**Calculated density and volume per atom of crystals that contain zinc**

This table gives calculated values of density and volume per atom for 11 crystals that contain zinc. The calculations were done with BEEF-vdW in VASP. The mean atomic mass is included for comparison. It follows from the formula rather than from the calculations.

| crystal | structure | density (g/cm³) | volume per atom (Å³) | mean atomic mass (u) |
|---|---|---|---|---|
| ZnCdC2N4 | R-3m | 4.3 | 12.57 | 32 |
| Cu2ZnSnS4 | I-4 | 4.4 | 20.88 | 55 |
| ZnCuAgSnS4 | I-4 | 4.5 | 22.44 | 60 |
| TiZnO3 | R3c | 5.0 | 10.77 | 32 |
| Zn2Si | antifluorite | 5.0 | 17.52 | 53 |
| ZnTe | wurtzite | 5.3 | 30.23 | 96 |
| ZnCu2PbSe2S2 | Fmm2 | 5.5 | 23.60 | 78 |
| ZnGaN2 | P-4m2 | 5.5 | 12.20 | 41 |
| ZnGa3N4 | P-43m | 5.7 | 12.06 | 41 |
| ZnGa2O4 | spinel | 5.9 | 10.89 | 38 |
| Zr10ZnCdPb6 | P-31m | 9.4 | 22.91 | 130 |

Of the crystals in the table, ZnTe has the largest volume per atom, at 30.23 Å³, and TiZnO3 has the smallest, at 10.77 Å³. In most cases, a crystal whose volume per atom is larger also has a higher mean atomic mass. Not every pair follows this. The mean atomic mass of ZnCdC2N4 (32 u) is lower than that of ZnGa3N4 (41 u), even though ZnCdC2N4 has a larger volume per atom, 12.57 Å³ against 12.06 Å³. Splitting the table in two is useful here: the 3 crystals that contain gallium average 11.72 Å³ in volume per atom, and the others average 20.12 Å³.